The mean nearest-neighbour distance, density and formation energy reported here for 9 crystals of space group R-3 that contain nickel are calculated values. I obtained them with r2SCAN, as implemented in the unnamed code, and list them in the table. The mean atomic mass column requires no calculation, as it is determined by the formula of each crystal.

| crystal | mean atomic mass (u) | mean nearest-neighbour distance (Å) | density (g/cm³) | formation energy (eV/atom) |
|---|---|---|---|---|
| ZrNiO3 | 39.6 | 2.04 | 5.8 | -2.585 |
| MnNiF6 | 28.5 | 1.84 | 4.1 | -2.534 |
| TiNiO3 | 30.9 | 1.90 | 5.1 | -2.479 |
| Hf3Ni4 | 110.0 | 2.53 | 12.2 | -0.470 |
| AlGa8Ni6 | 62.5 | 2.42 | 7.7 | -0.455 |
| Ti3Ni4 | 54.1 | 2.43 | 7.0 | -0.410 |
| Ni5AuSn6 | 100.2 | 2.55 | 9.3 | -0.195 |
| Ta3Ni4 | 111.1 | 2.45 | 13.5 | -0.174 |
| NiAu5Sn6 | 146.3 | 2.71 | 11.1 | -0.135 |

Crystals with a higher formation energy tend to have a higher mean atomic mass as well, although the trend is not strict. This does not hold for Ti3Ni4 and Hf3Ni4. Although Ti3Ni4 has the higher formation energy (-0.410 eV/atom against -0.470 eV/atom), its mean atomic mass (54.1 u) is lower than that of Hf3Ni4 (110.0 u). I find the highest formation energy for NiAu5Sn6 (-0.135 eV/atom) and the lowest formation energy for ZrNiO3 (-2.585 eV/atom).